The following table contains calculated values of the band gap and effective electron mass for 11 crystals that contain cadmium. The calculations were carried out in GPAW with GLLB-SC. The geometries were taken from an earlier relaxation with PBE. The calculations do not establish that every crystal listed can be made. Some are hypothetical and exist only on paper.

```
crystal	structure	band gap (eV)	electron mass (mₑ)
CaCdF4	R-3m	7.8	0.70
CaCdF4	Pmmn	7.7	0.69
Cd2PbF6	I4/mmm	4.7	0.54
ZnCdSn2O6	R3	2.9	0.23
MgZn2CdSe2S2	Cmm2	2.7	0.18
MgZnCdO3	P3m1	2.5	0.26
ZnCdBi4S8	I-4	2.3	0.29
MgZnCd2Se4	Pm	2.1	0.14
BeCd2TeSe2	P3m1	1.8	0.13
MgCd2HgSe4	Pmm2	1.3	0.11
Zn2Cd3Te2Se2S	Cm	1.0	0.10
```

For most entries, a larger effective electron mass is accompanied by a larger band gap. ZnCdBi4S8 and ZnCdSn2O6 run against this tendency. Although ZnCdBi4S8 has the larger effective electron mass (0.29 mₑ, compared with 0.23 mₑ for ZnCdSn2O6), its band gap of 2.3 eV is smaller than the 2.9 eV of ZnCdSn2O6.